Calculations with PET-OMat-S in UPET 0.3.1 gave the mean nearest-neighbour distance, elastic constant C11 and elastic constant C33 of 16 crystals that contain titanium. These values are collected in the table.

| crystal | mean nearest-neighbour distance (Å) | C11 (GPa) | C33 (GPa) |
|---|---|---|---|
| HfTi2CN2 (I4/mmm) | 2.1229 | 457.91 | 575.8 |
| Ti4Ta2CN (P-3m1) | 2.3213 | 147.74 | 275.6 |
| TiVGe (P4/nmm) | 2.5892 | 166.02 | 290.4 |
| HfTi2RuO8 (P422) | 1.9593 | 360.26 | 476.4 |
| Ti3Co (P4/mmm) | 2.6458 | 199.20 | 183.5 |
| Ti4V2CN (P-3m1) | 2.2777 | 254.77 | 271.8 |
| TiAl2BiO6 (R3) | 1.9636 | 315.33 | 242.3 |
| RbTi2PC (P4mm) | 2.3763 | 108.78 | 64.0 |
| TiCuSn2O6 (R3) | 1.9848 | 182.01 | 127.2 |
| HfTi6N7 (I4/mmm) | 2.1059 | 467.28 | 518.1 |
| Ti2SnB (P6_3/mmc) | 2.4122 | 214.45 | 231.7 |
| Ti2AgPt (P4/mmm) | 2.7878 | 210.86 | 189.0 |
| Ti3Al3RhRu5 (P4mm) | 2.6100 | 343.24 | 353.5 |
| TiCuIrW (P4mm) | 2.6154 | 195.92 | 264.6 |
| TiVHg (I4mm) | 2.7820 | 195.10 | 157.5 |
| Ti2TaCo8Mo (P3m1) | 2.4594 | 335.54 | 318.5 |

Crystals with a higher elastic constant C33 mostly have a higher elastic constant C11 as well. Ti4Ta2CN and Ti3Co break the tendency. With 275.6 GPa, the elastic constant C33 of Ti4Ta2CN is higher than the 183.5 GPa of Ti3Co. Its elastic constant C11, 147.74 GPa, is lower than the 199.20 GPa of Ti3Co.